## Point defects in crystals that contain bismuth and their calculated defect formation energy and maximum shift of a host atom

The defect formation energy and maximum shift of a host atom of the 15 point defects in crystals that contain bismuth in the following table are calculated values, obtained with PBEsol as implemented in the unnamed code.

```
crystal     crystal structure                                                                      defect  defect formation energy (eV)  max. shift of a host atom (Å)
ScFeBi2O6                  R3                                   O vacancy (site 1 of 2), cell of 29 atoms                           4.0                           0.15
IrBiO4                   C2/c                                            H interstitial, cell of 37 atoms                          -0.9                           0.40
SnBi                     Imm2       Bi vacancy, +2.4% biaxial strain in the (100) plane, cell of 31 atoms                           0.8                           1.52
Ba6Bi3O2               I4/mmm                                            O interstitial, cell of 34 atoms                          -2.2                           0.46
LiRuBi2O6              P2_1/c                                   O vacancy (4-fold site), cell of 39 atoms                           2.9                           0.28
LaBi2ClO4              P4/mmm                                            O interstitial, cell of 33 atoms                           1.5                           0.20
Mg3BiSb                  P3m1  O interstitial, −0.8% biaxial strain in the (0001) plane, cell of 46 atoms                          -3.2                           0.84
LaBi2IO4               P4/mmm                                           Xe interstitial, cell of 33 atoms                           6.2                           2.24
Mg2BiO4                spinel                                                Bi vacancy, cell of 27 atoms                           7.3                           0.27
NiBi                NiAs type                                            H interstitial, cell of 33 atoms                           0.4                           0.17
Ga4CdBi4S                  Cm                                  Bi vacancy (site 3 of 4), cell of 29 atoms                           1.6                           3.02
LaPtBi           half-Heusler                                            B interstitial, cell of 25 atoms                           3.3                           0.20
Pd9Sn2Bi               P4/mmm                                                Sn vacancy, cell of 23 atoms                           3.6                           0.08
CuBiTeO                P4/nmm                                                Te vacancy, cell of 31 atoms                           2.3                           0.32
Ag4Bi4Se7S                R3m                         Ag vacancy (next to 1 S and 5 Se), cell of 31 atoms                           0.1                           0.17
```

At one end of the range stands the Bi vacancy in Mg2BiO4, whose defect formation energy of 7.3 eV is the highest in the table, and at the other end the O interstitial in Mg3BiSb, with -3.2 eV. Within this set, knowing the defect formation energy of a crystal says little about its maximum shift of a host atom. All defects considered here are neutral, with energies given for atoms exchanged with the pure elements.